The 11 point defects in crystals that contain fluorine in the table were treated with r2SCAN in VASP, and their distance to the site's neighbours and change in volume per atom are given as calculated.

```
crystal	crystal structure	defect	mean distance to neighbours (Å)	change in volume (%)
CsMnF3	cubic perovskite	Al-doped, cell of 30 atoms	1.834	-0.2
CrF3	R-3c	Ti-doped, cell of 32 atoms	1.921	2.2
AgBF5	P4/n	10% O	1.961	-1.6
Cs2GeF6	Fm-3m	Sn-doped, cell of 36 atoms	1.982	1.4
Ag2F	CdI2 type	5.56% Na	2.143	0.6
CsCdF3	cubic perovskite	Hg-doped, cell of 35 atoms	2.307	1.0
KBe2BO3F2	R32	Ra-doped, cell of 36 atoms	2.785	6.5
Sr3AlO4F	I4/mcm	La-doped, cell of 36 atoms	2.815	0.7
Pb2PF	R-3m	25% S	2.932	0.4
Rb2SnF6	P-3m1	K-doped, cell of 27 atoms	2.990	-1.5
RbCdF3	cubic perovskite	K-doped, cell of 40 atoms	3.107	-0.3
```

Ranked by change in volume per atom, the crystals show no orderly sequence in distance to the site's neighbours. A mean distance to the site's neighbours of 2.041 Å is found for the 3 crystals that contain caesium, compared with 2.582 Å for all others. No crystal in the table exceeds K-doped RbCdF3 in distance to the site's neighbours, at 3.107 Å, and none falls below Al-doped CsMnF3, at 1.834 Å.